In this section we compare 12 crystals of space group Cm. With SevenNet-0 in SevenNet 0.13.0, we calculate their density, volume per atom and formation energy, which the table lists. The column for mean atomic mass needs no calculation, since the formula alone determines it.

```
crystal       mean atomic mass (u)  density (g/cm³)  volume per atom (Å³)  formation energy (eV/atom)
ZnGeO3                        37.2              5.4                 11.48                       −1.45
AlIn2P3                       58.3              4.0                 24.33                       −0.34
Al2B3P2N3                     19.0              3.2                  9.87                       −0.57
NaLiMgGeO4                    23.9              3.9                 10.10                       −2.05
Sc2Cd3SnO8                    48.1              5.5                 14.45                       −2.00
CdRh2Ge2Pb                   111.8              9.9                 18.74                       −0.23
Al3GaIn2P3N3                  42.9              4.2                 17.12                       −0.41
Ti3GeO8                       28.7              4.1                 11.56                       −2.70
Al3SbAs2                      58.8              3.8                 25.46                       −0.38
Al4In4P7N                     49.9              3.8                 22.04                       −0.36
Ag2HgSiTe3O                  105.4              6.3                 27.83                       −0.38
MnCoB                         41.6              7.7                  8.93                       −0.34
```

The mean atomic mass and the volume per atom mostly rise together: a higher mean atomic mass usually comes with a larger volume per atom. The trend breaks for CdRh2Ge2Pb and AlIn2P3. Although the mean atomic mass of CdRh2Ge2Pb is higher (111.8 u, compared with 58.3 u for AlIn2P3), the volume per atom of CdRh2Ge2Pb is smaller (18.74 Å³, compared with 24.33 Å³). Ag2HgSiTe3O has the largest volume per atom in the table (27.83 Å³), and MnCoB has the smallest volume per atom (8.93 Å³).

Whether all of these crystals can be made is a question these calculations do not answer, and some of them exist only on paper.